In this table, 6 films that contain selenium appear with their band gap, ionisation energy and electron affinity. None of the numbers were measured. All were calculated with HSEsol in VASP 6.6.1. All structures were first relaxed with HSE06, and these relaxed structures were used here.

```
crystal           crystal structure    film  band gap (eV)  ionisation energy (eV)  electron affinity (eV)
Sr5TeSe4(001)                  I4/m   9.4 Å          2.970                     5.0                    2.07
Cd4HgTe4Se(100)                Imm2   6.8 Å          1.976                     5.8                    3.80
Mg2Zn2HgSe5(100)              I-4m2   8.3 Å          2.208                     6.1                    3.92
MgSnPbSe3(11-20)               P3m1   6.2 Å          0.905                     4.9                    4.02
Pb3TeSe2(110)                  P2/m  11.4 Å          0.904                     5.0                    4.12
Mg6Se5S(010)                   C2/m   5.7 Å          0.969                     5.1                    4.14
```

At the top end of the band gap range stands Sr5TeSe4(001) with 2.970 eV. The bottom end is Pb3TeSe2(110) with 0.904 eV. On the whole, electron affinity and band gap move in opposite directions: where the electron affinity is larger, the band gap tends to be smaller. For Mg2Zn2HgSe5(100) and Cd4HgTe4Se(100) the tendency is reversed: electron affinity 3.92 eV against 3.80 eV, band gap 2.208 eV against 1.976 eV, so Mg2Zn2HgSe5(100) has the larger electron affinity but the larger band gap.